**Calculated degree of spin polarisation near the Fermi level, density of states near the Fermi level and net spin moment per atom for crystals that contain ruthenium**

For 14 crystals that contain ruthenium, we calculated the degree of spin polarisation near the Fermi level, density of states near the Fermi level and net spin moment per atom with r2SCAN, using VASP 6.6.1. The results are collected in the table that follows. The crystal structures used here had been relaxed beforehand with a different method, PBE. Unlike the other columns, the mean atomic mass requires no calculation of the crystal. The formula alone fixes it.

<table>
<tr><th>crystal</th><th>structure</th><th>degree of spin polarisation (%)</th><th>DOS within 0.2 eV of the Fermi level (states/eV per atom)</th><th>mean atomic mass (u)</th><th>net moment per atom (μB)</th></tr>
<tr><td>SrRuNO2</td><td>P4/mmm</td><td>40</td><td>0.423</td><td>46.9</td><td>0.17</td></tr>
<tr><td>Ba2TaRuO6</td><td>Fm-3m</td><td>100</td><td>0.343</td><td>65.3</td><td>0.10</td></tr>
<tr><td>La2AlRuO6</td><td>I4/m</td><td>100</td><td>0.379</td><td>50.2</td><td>0.10</td></tr>
<tr><td>LuAg2RuO4</td><td>C2/m</td><td>100</td><td>0.248</td><td>69.5</td><td>0.12</td></tr>
<tr><td>Sr2RuBiO6</td><td>P4/mmm</td><td>46</td><td>0.215</td><td>58.1</td><td>0.26</td></tr>
<tr><td>Al4CoNi2Ru</td><td>R-3m</td><td>27</td><td>0.229</td><td>48.2</td><td>0.20</td></tr>
<tr><td>NbRuPb2O6</td><td>I4/m</td><td>100</td><td>0.321</td><td>70.4</td><td>0.10</td></tr>
<tr><td>SrRuO3</td><td>I4/mcm</td><td>80</td><td>0.270</td><td>47.3</td><td>0.41</td></tr>
<tr><td>CoRu</td><td>Cmmm</td><td>30</td><td>0.988</td><td>80.0</td><td>1.62</td></tr>
<tr><td>RuSnPb2O6</td><td>P4/mmm</td><td>88</td><td>0.220</td><td>73.0</td><td>0.21</td></tr>
<tr><td>Ti3Al3Ru2</td><td>Pmm2</td><td>2</td><td>0.606</td><td>53.3</td><td>0.21</td></tr>
<tr><td>FeRuSb2O6</td><td>Pmm2</td><td>27</td><td>0.676</td><td>49.6</td><td>0.46</td></tr>
<tr><td>TaRuO4</td><td>Cmmm</td><td>74</td><td>0.334</td><td>57.7</td><td>0.18</td></tr>
<tr><td>Sr2NbRuO6</td><td>P4/mmm</td><td>78</td><td>0.189</td><td>46.5</td><td>0.12</td></tr>
</table>

- The 11 crystals that contain oxygen have a mean net spin moment per atom of 0.20 μB, while the rest average 0.68 μB.
- Crystals with a larger net spin moment per atom tend to have a lower degree of spin polarisation near the Fermi level.
- One exception is SrRuO3. Its net spin moment per atom of 0.41 μB is larger than the 0.17 μB of SrRuNO2, but its degree of spin polarisation near the Fermi level, at 80 %, is higher than that of SrRuNO2, at 40 %.
- Another case of this kind involves Sr2RuBiO6 and Al4CoNi2Ru. With a larger net spin moment per atom of 0.26 μB against 0.20 μB for Al4CoNi2Ru, Sr2RuBiO6 might be expected to follow the tendency, yet its degree of spin polarisation near the Fermi level of 46 % is higher than the 27 % found for Al4CoNi2Ru.